## Crystals of space group P2_1/m: density and volume per atom

The density and volume per atom given here for 9 crystals of space group P2_1/m are computed values. They come from PBEsol calculations carried out with VASP. Unlike the other columns, the mean atomic mass is not computed. It is fixed by the composition.

| crystal | density (g/cm³) | volume per atom (Å³) | mean atomic mass (u) |
|---|---|---|---|
| TiPt | 13.3 | 15.118 | 121 |
| Hf2NiPtSi2 | 12.3 | 14.997 | 111 |
| Zr2NiPtSi2 | 8.9 | 15.346 | 82 |
| Al2CuAu | 8.5 | 15.360 | 79 |
| Ti2NiPtSi2 | 8.2 | 13.683 | 68 |
| VCo2PdSi2 | 7.7 | 11.947 | 55 |
| TiNi | 6.7 | 13.246 | 53 |
| CoNiSi2 | 6.2 | 11.611 | 43 |
| Sc3InN4 | 5.5 | 11.540 | 38 |

- Of all crystals listed, Al2CuAu has the largest volume per atom (15.360 Å³). Sc3InN4 has the smallest volume per atom (11.540 Å³).
- Sorting by volume per atom roughly sorts the crystals by density as well. Where the volume per atom is larger, the density is usually higher.
- Al2CuAu and TiPt run against this trend. Al2CuAu has the larger volume per atom (15.360 Å³ against 15.118 Å³). Yet its density is lower, at 8.5 g/cm³ against 13.3 g/cm³.
- Density equals the mean atomic mass divided by the volume per atom. With the mass in u and the volume in Å³, the quotient is multiplied by 1.6605 to give g/cm³.
- For Ti2NiPtSi2 13.683 Å³, Zr2NiPtSi2 15.346 Å³, Hf2NiPtSi2 14.997 Å³, the volume per atom is not monotonic. The only change along the series is one element descending its group.
- The 4 crystals that contain platinum have a mean volume per atom of 14.786 Å³. For the others, the mean is 12.741 Å³.

The calculations do not establish that each crystal can be made. Some of the crystals exist only on paper.